For 6 crystals that contain tin, the minimum direct gaps were calculated with LDA (VWN), using FLEUR. The results are collected in the table that follows. Relaxation of the crystal structures preceded these calculations and was carried out with LDA. The column for mean atomic mass stands apart from the others, since it is obtained from the formula alone.

| crystal | minimum direct gap (eV) | mean atomic mass (u) |
|---|---|---|
| SnSiO4 (Cmmm) | 2.326 | 35.13 |
| SnO2 (P4_2/nmc) | 1.193 | 50.24 |
| SnO2 (rutile) | 1.091 | 50.24 |
| SnO2 (I4_1/amd) | 2.053 | 50.24 |
| SnO2 (P4_2/mnm) | 1.089 | 50.24 |
| SnO2 (fluorite) | 1.735 | 50.24 |

Where the mean atomic mass is higher, the minimum direct gap is generally smaller. Among these crystals, SnSiO4 has the largest minimum direct gap, at 2.326 eV, and SnO2 (P4_2/mnm) the smallest, at 1.089 eV.